### Computed work function, mean nearest-neighbour distance and density of states near the Fermi level for sheets that contain oxygen

Here we collect work function, mean nearest-neighbour distance and density of states near the Fermi level of 6 sheets that contain oxygen, each value calculated with PBE+D3(BJ) using the unnamed code.

\begin{tabular}{lrrrr}
\hline
crystal & form & work function (eV) & mean nearest-neighbour distance (Å) & DOS within 0.2 eV of the Fermi level (states/eV per atom) \\
\hline
VBrO & single layer & 4.923 & 2.13 & 0.8 \\
NbO2 & single layer & 7.032 & 2.08 & 0.8 \\
FeCoO4 & 2 layers & 7.423 & 1.87 & 0.6 \\
VClO & single layer & 5.185 & 2.08 & 0.7 \\
Ca2CuBr2O2 & 3 layers & 5.524 & 2.38 & 0.1 \\
CoNiO4 & 3 layers & 7.670 & 1.87 & 0.5 \\
\hline
\end{tabular}

The mean nearest-neighbour distance and the work function tend to move in opposite directions: a larger mean nearest-neighbour distance usually comes with a smaller work function. Not every pair follows the pattern. For Ca2CuBr2O2 and VBrO, the mean nearest-neighbour distances are 2.38 Å and 2.13 Å, so Ca2CuBr2O2 has the larger mean nearest-neighbour distance, yet the work functions are 5.524 eV and 4.923 eV, and the work function of Ca2CuBr2O2 is the larger one. The work function spans from 4.923 eV for VBrO to 7.670 eV for CoNiO4.